**Results for crystals that contain indium: elastic constant C44, elastic constant C33 and elastic constant C13**

This table holds calculated values of elastic constant C44, elastic constant C33 and elastic constant C13 for 12 crystals that contain indium. The calculations used vdW-DF-C09 and were run in SIESTA. Unlike the other columns, the mean atomic mass comes from the formula and not from the calculations.

```
crystal              C44 (GPa)  mean atomic mass (u)  C33 (GPa)  C13 (GPa)
ScAlIn2O6 (R3)            71.7                  39.8      234.3      111.2
In2O3 (P-3m1)             69.9                  55.5      148.9      121.3
InBN2 (P3m1)              53.4                  38.4      530.6      102.7
In2PN (P-4m2)             40.1                  68.7      108.7       69.5
InBSbP (R3m)              35.1                  69.6      176.6       34.9
SrInSn (P6_3/mmc)         30.7                 107.0       42.3       23.5
InP (wurtzite)            24.2                  72.9      124.7       35.6
Ga2InSbAs2 (P3m1)         23.8                  87.6      109.7       28.5
In3AgSb2Te2 (P-4m2)       22.4                 118.9       57.0       37.2
In4CuAg (I422)            18.5                 105.1      122.3       46.2
In2SbN (P-4m2)            10.2                  91.4       68.8       63.0
In2Te5 (I4/m)              7.1                 123.9       54.4       10.5
```

In most pairs of crystals, the one with the higher elastic constant C44 has the lower mean atomic mass. Compare SrInSn and Ga2InSbAs2: the elastic constant C44 is 30.7 GPa for SrInSn and 23.8 GPa for Ga2InSbAs2, while the mean atomic mass is 107.0 u and 87.6 u. Against the tendency, the mean atomic mass of SrInSn is higher.

In3AgSb2Te2 and In2SbN do not follow the tendency either. In3AgSb2Te2 reaches the higher elastic constant C44 of the two (22.4 GPa against 10.2 GPa), yet its mean atomic mass (118.9 u) is higher than that of In2SbN (91.4 u). The elastic constant C44 spans from 7.1 GPa for In2Te5 to 71.7 GPa for ScAlIn2O6.